### Calculated values of volume per atom, effective electron mass and band gap for crystals of space group P-1

The table below lists the volume per atom, effective electron mass and band gap of 9 crystals of space group P-1, which I calculated with LDA in VASP 6.6.1.

| crystal | volume per atom (Å³) | electron mass (mₑ) | band gap (eV) |
|---|---|---|---|
| Ca4Hf3SnO12 | 12.13 | 0.529 | 4.399 |
| CsZnBAs2O8 | 14.57 | 0.512 | 3.582 |
| Ca4HfSn3O12 | 12.08 | 0.473 | 3.437 |
| HfSiGeSnO8 | 10.22 | 0.373 | 2.323 |
| HfGe2SnO8 | 10.56 | 0.298 | 2.208 |
| HfGeSn2O8 | 11.28 | 0.292 | 2.061 |
| ZrHfSiGeO8 | 10.39 | 0.439 | 1.440 |
| HfSiGePbO8 | 10.62 | 0.358 | 1.394 |
| VCdBiO6 | 12.94 | 1.018 | 0.681 |

The volume per atom and the effective electron mass mostly rise together in this table: a larger volume per atom usually goes with a larger effective electron mass. For HfGeSn2O8 and HfSiGeSnO8, the trend is reversed: HfGeSn2O8 has the larger volume per atom of the two (11.28 Å³ and 10.22 Å³), but the effective electron mass of HfGeSn2O8 (0.292 mₑ) is smaller than that of HfSiGeSnO8 (0.373 mₑ). Of the crystals in the table, 5 contain germanium. Their mean volume per atom is 10.61 Å³, while that of the others is 12.93 Å³. LDA usually gives volumes slightly smaller than measured, and so densities slightly too high.